The table below gives the band gap and effective electron mass of 11 crystals that contain cadmium, calculated with revPBE+D3(BJ) in CP2K. All geometries had been relaxed with PBE prior to the calculations reported here. Unlike the other columns, the mean atomic mass is taken from the formula, not calculated.

```
crystal,structure,band gap (eV),mean atomic mass (u),electron mass (mₑ)
MgZnCd2Te4,Cm,1.1,103,0.098
SrCdTeO,Cmcm,0.4,86,0.112
ZnCdSe2,P3m1,0.7,84,0.077
MgZn4Cd3Se8,P3m1,1.0,78,0.096
Zn2Cd3Se2S3,Cm,1.0,72,0.111
Zn3Cd2Se2S3,Cm,1.2,68,0.120
Mg3Zn4CdSe8,P3m1,1.4,67,0.124
Zn4CdSe2S3,Cm,1.4,63,0.129
GaInCdO4,Imma,1.1,52,0.166
AlGaIn2Cd2O8,C2/m,1.3,49,0.191
AlInCdO4,Imma,1.5,45,0.217
```

In most cases, a crystal whose mean atomic mass is higher has a smaller effective electron mass. The trend does not hold for MgZnCd2Te4 and ZnCdSe2. Although MgZnCd2Te4 has a higher mean atomic mass (103 u versus 84 u), its effective electron mass is larger, at 0.098 mₑ compared with 0.077 mₑ. The same kind of exception appears for SrCdTeO and MgZn4Cd3Se8. Of the two, SrCdTeO has the higher mean atomic mass, 86 u against 78 u, but its effective electron mass is larger: 0.112 mₑ against 0.096 mₑ for MgZn4Cd3Se8. The 3 crystals that contain indium have a mean effective electron mass of 0.191 mₑ, while the others have a mean of 0.108 mₑ.